Crystals that contain indium: band gaps

The following table collects the calculated band gaps of 9 crystals that contain indium. The calculations were carried out in GPAW 26.7.0 at the PBE level. The geometries on which these values rest were obtained by relaxation with PBEsol. Mean atomic masses are included for reference. They are fixed by the formula and are not calculated quantities.

```
crystal	band gap (eV)	mean atomic mass (u)
Al3Ga3InP7 (Cm)	1.51	44.41
AlIn3O6 (R3)	1.82	46.74
AlIn2N3 (Cmc2_1)	1.00	49.77
Al2InAsP2 (P3m1)	0.78	50.94
InAuO2 (P6_3/mmc)	0.00	85.95
ZnIn2Se4 (I-42m)	0.91	87.27
InTl3C3 (P-6m2)	0.00	109.14
InCuAu2Sn4 (Pmn2_1)	0.00	130.89
In2Pt8Te (P4/mmm)	0.00	174.35
```

For InAuO2 and ZnIn2Se4, nearly equal values of mean atomic mass (85.95 u, 87.27 u) are accompanied by clearly different values of band gap (0.00 eV, 0.91 eV). A higher mean atomic mass goes, as a rule, with a smaller band gap.

Of AlIn3O6 and Al3Ga3InP7, it is AlIn3O6 that has the higher mean atomic mass (46.74 u, against 44.41 u for Al3Ga3InP7). Its band gap, however, is larger: 1.82 eV against 1.51 eV. Of the crystals listed, 4 contain aluminium. Their mean band gap is 1.28 eV, while that of the others is 0.18 eV.